## Calculated lattice parameter b and mean nearest-neighbour distance of crystals of space group C222 that contain gold

The lattice parameter b and mean nearest-neighbour distance of 9 crystals of space group C222 that contain gold are listed below. They were computed with the unnamed code, using PBE.

```
crystal      b (Å)  mean nearest-neighbour distance (Å)
AuHgPb8     12.192                               3.0186
Ga8AuSb     11.103                               2.6691
AuHgSn8     12.028                               2.9309
AuHgGe8     11.140                               2.6567
In8AuSb     12.012                               2.9156
MgAuPb8     12.014                               3.0139
CuAuSn8     11.723                               2.8216
CdAuPb8     12.168                               3.0164
Al8Cu2AgAu   8.664                               2.5968
```

The lattice parameter b ranges from 8.664 Å for Al8Cu2AgAu to 12.192 Å for AuHgPb8. The table shows a link between the two properties. A larger mean nearest-neighbour distance mostly comes with a larger lattice parameter b.

The tendency fails for Ga8AuSb and AuHgGe8. Of the two, Ga8AuSb has the larger mean nearest-neighbour distance, with 2.6691 Å against 2.6567 Å. But the lattice parameter b of Ga8AuSb is smaller: 11.103 Å against 11.140 Å. Along AuHgGe8 11.140 Å, AuHgSn8 12.028 Å, AuHgPb8 12.192 Å, one element is replaced by the next one down its group. Each step raises the lattice parameter b.